We consider here 12 crystals of three elements, whose effective hole mass and band gap were computed with rSCAN in VASP and are listed in the table that follows. Structural relaxation had been carried out in advance with PBE. The mean atomic mass depends only on the formula and is therefore not a calculated quantity.

```
crystal          structure  hole mass (mₑ)  band gap (eV)  mean atomic mass (u)
LiCuBr2             P4/mmm             0.8            0.7                 57.57
ScInN2               P-3m1             0.4            1.1                 46.95
Hf3N2O3               Cmcm             1.0            3.7                 76.44
CsPbBr3   cubic perovskite             0.2            2.1                115.96
LaScO3                P3m1             1.9            3.9                 46.37
B2PN                   R3m             0.3            0.5                 16.65
Ge2Bi2O7             Fd-3m             2.7            2.5                 61.38
In2SiO5               Pnma             3.7            2.6                 42.21
NbBiO4                Cmmm             0.4            1.6                 60.98
Al3InP4               P3m1             0.4            1.8                 39.96
HfTiO4               I-4m2             2.7            2.5                 48.39
HgPb2S3              P-3m1             0.3            0.3                118.53
```

The effective hole mass is largest for In2SiO5, with 3.7 mₑ, and smallest for CsPbBr3, with 0.2 mₑ. A larger band gap tends to accompany a larger effective hole mass in this table.

Compare CsPbBr3 with LiCuBr2. With 2.1 eV against 0.7 eV, CsPbBr3 has a larger band gap, yet its effective hole mass of 0.2 mₑ is smaller than the 0.8 mₑ of LiCuBr2. A similar departure is seen for Hf3N2O3 relative to Ge2Bi2O7: with a band gap of 3.7 eV against 2.5 eV, Hf3N2O3 has the larger value, and yet its effective hole mass is smaller, 1.0 mₑ compared with 2.7 mₑ for Ge2Bi2O7. For the other crystals the mean effective hole mass is 0.4 mₑ, while for the 6 that contain oxygen it is 2.1 mₑ.